Calculated effective electron mass and Debye temperature of crystals of space group C2/m

The table below lists the effective electron mass and Debye temperature of 8 crystals of space group C2/m, all calculated with PBE in the unnamed plane-wave code.

| crystal | electron mass (mₑ) | elastic Debye temperature (K) |
|---|---|---|
| Sc3AlN4 | 0.29 | 878.9 |
| Sc2Si2O7 | 2.06 | 681.1 |
| Na2LiBi3S6 | 0.25 | 244.8 |
| Ba2SiN2Cl2 | 0.52 | 210.4 |
| Sr2SiN2Cl2 | 0.46 | 262.7 |
| Cd2Sb2O7 | 0.25 | 271.5 |
| Sc4AlInN6 | 0.47 | 744.5 |
| Na3LiH8Cl4O4 | 0.46 | 349.9 |

- No clear trend links the Debye temperature to the effective electron mass among the entries listed.
- Among the entries, 3 crystals contain scandium. Their Debye temperature averages 768.2 K, while the others average 267.9 K.
- The highest Debye temperature in the table belongs to Sc3AlN4 (878.9 K), the lowest to Ba2SiN2Cl2 (210.4 K).

Calculations of this kind cannot tell us whether all of these crystals can actually be made, and some of them exist only on paper.